# Results for films with (11-20) faces: electron affinity, ionisation energy and minimum direct gap

Calculations with HSE06@PBE in GPAW 26.7.0 gave the electron affinity, ionisation energy and minimum direct gap of the 10 films with (11-20) faces listed here. These calculations started from structures that had already been relaxed with PBE.

| crystal | crystal structure | film | electron affinity (eV) | ionisation energy (eV) | minimum direct gap (eV) |
|---|---|---|---|---|---|
| PbSbAsO6(11-20) | P312 | 7.8 Å | 4.41 | 8.38 | 4.05 |
| BaCaF4(11-20) | R-3m | 8.4 Å | 0.78 | 8.28 | 7.50 |
| ZnCdSe2(11-20) | R3m | 12.6 Å | 4.19 | 6.29 | 2.10 |
| ZnTe(11-20) | wurtzite | 4.3 Å | 2.68 | 6.16 | 3.48 |
| AlBN2(11-20) | P3m1 | 7.2 Å | 2.18 | 5.82 | 3.66 |
| RbLuSO(11-20) | R3m | 3.7 Å | 1.79 | 5.61 | 3.82 |
| LaAgO2(11-20) | R-3m | 7.7 Å | 1.61 | 5.49 | 4.00 |
| SiGe3(11-20) | R3m | 4.0 Å, H-capped | 2.73 | 5.38 | 2.76 |
| Al2Ga2BiSbP2(11-20) | – | 8 Å, Bi at the surface | 3.47 | 5.07 | 1.60 |
| GaBAs2(11-20) | R3m | 11.2 Å | 4.08 | 5.03 | 1.27 |

The largest minimum direct gap was found for BaCaF4(11-20), at 7.50 eV. The smallest minimum direct gap belonged to GaBAs2(11-20), at 1.27 eV. A higher ionisation energy generally went together with a larger minimum direct gap. ZnCdSe2(11-20) was an exception when compared with LaAgO2(11-20). Its ionisation energy was higher, 6.29 eV against 5.49 eV, and yet its minimum direct gap was smaller, 2.10 eV against 4.00 eV.